**The work function and density of states near the Fermi level of films with (10-10) faces**

The work function and density of states near the Fermi level of 18 films with (10-10) faces were computed with r2SCAN+rVV10. VASP 6.6.1 was used for all runs, and the table shows the results. The crystal structures were relaxed beforehand with another method, PBEsol.

| crystal | crystal structure | film | work function (eV) | DOS within 0.2 eV of the Fermi level (states/eV per atom) |
|---|---|---|---|---|
| SiC(10-10) | NiAs type | 9.9 Å | 6.257 | 0.36 |
| Pd(10-10) | P6_3/mmc | 9.5 Å | 5.246 | 2.04 |
| NiAs(10-10) | – | 9 Å, As at the surface | 5.050 | 0.66 |
| CrSb(10-10) | NiAs type | 3.4 Å | 4.925 | 0.93 |
| PdTe2(10-10) | CdI2 type | 17.5 Å | 4.895 | 0.39 |
| WMoSi2(10-10) | P-3m1 | 8.1 Å | 4.709 | 0.62 |
| TaNbWP3(10-10) | – | 10 Å, W at the surface | 4.647 | 0.61 |
| TaNb2C3(10-10) | P-3m1 | 5.4 Å | 4.075 | 0.32 |
| Zr2HfN3(10-10) | P-3m1 | 11.1 Å | 3.903 | 0.36 |
| ZrN(10-10) | – | 8 Å, Zr at the surface | 3.745 | 0.36 |
| ZrTaNbP3(10-10) | – | 10 Å, Zr at the surface | 3.556 | 0.66 |
| Y3Mg3InTl2(10-10) | – | 13 Å, In at the surface | 3.554 | 0.61 |
| YMgTl(10-10) | – | 13 Å, Tl at the surface | 3.535 | 0.57 |
| La2Y(10-10) | – | 10 Å, Y at the surface | 3.447 | 1.77 |
| LiLa2(10-10) | – | 10 Å, Li at the surface | 3.286 | 1.16 |
| La(10-10) | – | 10 Å, La at the surface | 3.171 | 1.75 |
| Y3Mg3Tl2Au(10-10) | – | 13 Å, Au at the surface | 3.152 | 0.42 |
| LaZnNi(10-10) | P-62m | 18.5 Å | 2.762 | 0.72 |

The highest density of states near the Fermi level belongs to Pd(10-10), at 2.04 states/eV per atom. The lowest belongs to TaNb2C3(10-10), at 0.32 states/eV per atom. No clear link between the density of states near the Fermi level and the work function appears in these results. The mean density of states near the Fermi level is 1.35 states/eV per atom for the 4 crystals that contain lanthanum, and 0.64 states/eV per atom for the others.